## Computed elastic constant C33 and Debye temperature for crystals of space group R3m

The table lists 6 crystals of space group R3m with their elastic constant C33 and Debye temperature. All values were calculated with MACE-MPA-0 in MACE 0.3.16.

```
crystal,C33 (GPa),elastic Debye temperature (K)
B7Sb3P4,291.42,488.50
HfTaVC2,379.88,413.00
NaScPBr,58.65,293.62
Mg5Te4S,70.30,209.17
BiSb7,38.02,153.02
SiPb3,45.28,90.22
```

The Debye temperature is highest for B7Sb3P4 (488.50 K) and lowest for SiPb3 (90.22 K). In general, a higher Debye temperature goes with a higher elastic constant C33. B7Sb3P4 and HfTaVC2 go against this. B7Sb3P4 has a higher Debye temperature (488.50 K against 413.00 K), yet its elastic constant C33 is lower (291.42 GPa against 379.88 GPa).